### Crystals that contain rubidium and their longitudinal speed of sound, Poisson's ratio and Debye temperature

We tabulate the longitudinal speed of sound, Poisson's ratio and Debye temperature for 9 crystals that contain rubidium. Every entry was calculated. The method is MACE-MPA-0, and the program is MACE 0.3.16.

| crystal | structure | longitudinal speed of sound (km/s) | Poisson's ratio | elastic Debye temperature (K) |
|---|---|---|---|---|
| RbKSnI6 | Pc | 1.660 | 0.383 | 68.1 |
| RbLaRu2O6 | P4/mmm | 6.082 | 0.350 | 416.6 |
| Rb3K3Bi2 | P-6m2 | 2.114 | 0.345 | 93.5 |
| RbLaAu4O8 | I-4 | 3.852 | 0.333 | 260.4 |
| CsRbTl2Bi4O8 | C2 | 1.850 | 0.321 | 107.1 |
| CsRbNa4B2O6 | Pmm2 | 4.497 | 0.301 | 325.4 |
| RbScSiO4 | P6_3 | 4.863 | 0.250 | 352.9 |
| RbVF3 | cubic perovskite | 5.392 | 0.248 | 413.2 |
| RbMgHBr2 | Pmmm | 3.696 | 0.209 | 251.6 |

- The highest longitudinal speed of sound belongs to RbLaRu2O6, with 6.082 km/s. The lowest belongs to RbKSnI6, with 1.660 km/s.
- Crystals with a higher Debye temperature mostly have a higher longitudinal speed of sound as well. This is a tendency, not a strict rule.
- An exception: CsRbTl2Bi4O8 has a Debye temperature of 107.1 K, above the 93.5 K of Rb3K3Bi2. Its longitudinal speed of sound, 1.850 km/s, is lower than the 2.114 km/s of Rb3K3Bi2.